Calculated mean nearest-neighbour distance, elastic constant C11 and Young's modulus for crystals that contain aluminium

Here we compare 11 crystals that contain aluminium. We calculate their mean nearest-neighbour distance, elastic constant C11 and Young's modulus with LDA, using CP2K 2026.2.

| crystal | mean nearest-neighbour distance (Å) | C11 (GPa) | Young's modulus (GPa) |
|---|---|---|---|
| Al2HgTe4 (P-42m) | 2.655 | 56.24 | 47 |
| AlSbTe2Se (R3m) | 2.798 | 81.45 | 47 |
| AlNO4 (I-4) | 1.430 | 103.17 | 69 |
| Al2GaSb3 (P3m1) | 2.632 | 106.03 | 83 |
| AlGaSbP (P3m1) | 2.423 | 114.26 | 92 |
| AlAs (Pa-3) | 2.402 | 131.08 | 113 |
| AlInP2 (P-4m2) | 2.403 | 143.15 | 104 |
| Al2TlP3 (I-4m2) | 2.391 | 143.18 | 103 |
| Al2InAs2N (I-4m2) | 2.237 | 155.03 | 98 |
| Al3P2N (P3m1) | 2.112 | 173.66 | 136 |
| AlNiCu (P3m1) | 2.427 | 253.58 | 169 |

On the whole, the crystals with the higher Young's modulus also have the higher elastic constant C11. The tendency fails for AlAs against Al2InAs2N: the Young's modulus of AlAs is higher (113 GPa versus 98 GPa), and still its elastic constant C11 is lower (131.08 GPa versus 155.03 GPa).

We cannot tell from such calculations whether every crystal here can be made. A few of them exist only on paper.